## Table of computed distance to the site's neighbours, maximum atomic spin moment and change in volume per atom for point defects in crystals that contain barium

Listed below are 15 point defects in crystals that contain barium together with their distance to the site's neighbours, maximum atomic spin moment and change in volume per atom. These quantities were computed with r2SCAN+rVV10, and the calculations were run in the unnamed plane-wave code.

| crystal | crystal structure | defect | mean distance to neighbours (Å) | max. spin moment of an atom (μB) | change in volume (%) |
|---|---|---|---|---|---|
| Ba4Zr3O10 | I4/mmm | Cs-doped, cell of 34 atoms | 2.976 | 0.349 | 1.30 |
| BaSi2 | Pnma | Mn-doped, cell of 24 atoms | 2.563 | 4.041 | −0.34 |
| Ba2ZrO4 | I4/mmm | P-doped, cell of 35 atoms | 2.490 | 0.454 | 4.92 |
| BaZr2SnO6 | Pmm2 | Bi-doped, cell of 40 atoms | 2.473 | 0.171 | 0.49 |
| Ba2In2O5 | Ima2 | P-doped, cell of 36 atoms | 2.453 | 0.468 | 3.73 |
| BaTiO3 | Amm2 | As-doped, cell of 40 atoms | 2.368 | 0.396 | 5.39 |
| BaAl2O4 | P6_322 | P-doped, cell of 42 atoms | 2.290 | 0.427 | 5.43 |
| BaRuO3 | P6_3/mmc | Fe-doped, cell of 30 atoms | 2.020 | 3.778 | 0.72 |
| BaZrO3 | cubic perovskite | Fe-doped, cell of 40 atoms | 2.007 | 3.431 | −2.17 |
| BaSnO3 | cubic perovskite | Fe-doped, cell of 40 atoms | 1.991 | 3.502 | −1.46 |
| BaSrTi2O6 | R3m | Fe-doped, cell of 40 atoms | 1.960 | 3.293 | −0.95 |
| BaGeB2O6 | R-3 | P-doped, cell of 40 atoms | 1.884 | 0.306 | 3.74 |
| BaNiO2 | Cmcm | 25% Al | 1.849 | 0.505 | 0.70 |
| BaCu2O2 | I4_1/amd | Co-doped, cell of 30 atoms | 1.806 | 1.799 | 0.22 |
| Ba2CuO2F | R-3m | Ni-doped, cell of 42 atoms | 1.754 | 0.826 | −0.32 |

The table shows a tendency for the maximum atomic spin moment to decrease as the change in volume per atom increases, such that crystals with a larger change in volume per atom mostly have a smaller maximum atomic spin moment. One deviation concerns P-doped Ba2ZrO4 and Bi-doped BaZr2SnO6. The change in volume per atom is larger for P-doped Ba2ZrO4, at 4.92 % against 0.49 %, but the maximum atomic spin moment of P-doped Ba2ZrO4, 0.454 μB, is larger than that of Bi-doped BaZr2SnO6, 0.171 μB. In the comparison of Fe-doped BaRuO3 with Ni-doped Ba2CuO2F, the expected relation is again not observed: Fe-doped BaRuO3 shows the larger change in volume per atom (0.72 % versus −0.32 %), and yet its maximum atomic spin moment of 3.778 μB is larger than the value of 0.826 μB for Ni-doped Ba2CuO2F. Among the crystals in the table, P-doped BaAl2O4 has the largest change in volume per atom, at 5.43 %, and Fe-doped BaZrO3 has the smallest change in volume per atom, at −2.17 %.